# The maximum gap near the Fermi level and outward shift of the neighbours of point defects in crystals that contain tellurium

The table below lists the maximum gap near the Fermi level and outward shift of the neighbours of 7 point defects in crystals that contain tellurium, all calculated with HSE06 in the unnamed code.

| crystal | crystal structure | defect | max. gap near the Fermi level (eV) | mean outward shift of neighbours (Å) |
|---|---|---|---|---|
| MgGaInTe4 | I-4 | In-on-Ga antisite, cell of 35 atoms | 2.14 | 0.15 |
| Zn3CdHg3Te7 | R3m | Hg-on-Zn antisite (site 3 of 3), cell of 42 atoms | 0.69 | 0.13 |
| ZnCd4Te4Se | I-4m2 | Te-on-Cd antisite (next to 2 Se and 2 Te), cell of 30 atoms | 0.72 | 0.14 |
| Pb6Te2Se3S | C2/m | Se-on-Pb antisite (site 2 of 2), cell of 36 atoms | 0.99 | 0.05 |
| SrRuTeO6 | P312 | O vacancy, cell of 26 atoms | 1.94 | -0.05 |
| Mg3Cd3Te2S4 | Pm | Cd-on-Mg antisite (site 1 of 3), cell of 48 atoms | 1.80 | 0.08 |
| SiTe2 | – | Si vacancy, sheet, cell of 23 atoms | 1.90 | -0.29 |

There is no obvious pattern linking the maximum gap near the Fermi level to the outward shift of the neighbours in this set. Those 3 crystals that contain cadmium come out at 1.07 eV for the mean maximum gap near the Fermi level, and the remaining crystals at 1.74 eV.